Calculated densities of states near the Fermi level for crystals of space group P-3m1

The 8 crystals of space group P-3m1 in the table come with their densities of states near the Fermi level. These are LDA results from SIESTA. All calculations start from structures relaxed with rVV10. The column for mean atomic mass comes from the formula alone.

| crystal | DOS within 0.2 eV of the Fermi level (states/eV per atom) | mean atomic mass (u) |
|---|---|---|
| PtSnSe4 | 0.2 | 104.95 |
| Ti2Pb2Te5 | 0.7 | 127.57 |
| InHgB2C2 | 0.3 | 60.18 |
| LiHgB2C2 | 0.2 | 42.20 |
| Ni2Pb2Te5 | 0.6 | 129.98 |
| CrSe2 | 0.6 | 69.98 |
| NaHgB2C2 | 0.3 | 44.87 |
| B2PN | 0.1 | 16.65 |

Ti2Pb2Te5 has the highest density of states near the Fermi level here (0.7 states/eV per atom). B2PN has the lowest (0.1 states/eV per atom). In this table, mean atomic mass and density of states near the Fermi level tend to rise together. PtSnSe4 breaks the pattern when set beside InHgB2C2. Its mean atomic mass is higher (104.95 u against 60.18 u). Its density of states near the Fermi level, however, is lower (0.2 states/eV per atom against 0.3 states/eV per atom). Averaged over the 4 crystals that contain boron, the density of states near the Fermi level is 0.2 states/eV per atom. For the rest it is 0.5 states/eV per atom.